Calculations with VASP at the HSE06 level have now been completed for 12 single layers that contain sulfur, and the table gives their ionisation energy, band gap and electron affinity. These results rest on structures relaxed earlier with r2SCAN.

| crystal | ionisation energy (eV) | band gap (eV) | electron affinity (eV) |
|---|---|---|---|
| Sc2Sn2S5 | 5.9 | 0.6 | 5.26 |
| Zr2TeSeS2 | 5.7 | 0.6 | 5.11 |
| Bi2Sb2Te4SeS | 5.5 | 1.1 | 4.37 |
| TiS3 | 5.8 | 1.1 | 4.65 |
| Sc2Pb2S5 | 6.6 | 1.2 | 5.41 |
| Sc2Ge2S5 | 6.3 | 1.4 | 4.82 |
| Zr2HfTiS8 | 6.9 | 1.7 | 5.21 |
| Hf3TiS8 | 6.8 | 1.7 | 5.15 |
| Cr2AsPS8 | 6.7 | 1.8 | 4.96 |
| Pt2SnSe4S2 | 6.6 | 2.5 | 4.12 |
| SnS2 | 7.4 | 2.5 | 4.92 |
| Ga2SeS | 6.4 | 3.1 | 3.35 |

Where the ionisation energy is higher, the band gap is usually larger too. Against this trend, Zr2HfTiS8 has a higher ionisation energy than Ga2SeS (6.9 eV and 6.4 eV), but its band gap of 1.7 eV is smaller than the 3.1 eV of Ga2SeS.

Averaged over the 4 crystals that contain selenium, the ionisation energy is 6.0 eV, compared with 6.5 eV for all others. Among these crystals, SnS2 has the highest ionisation energy (7.4 eV) and Bi2Sb2Te4SeS the lowest (5.5 eV).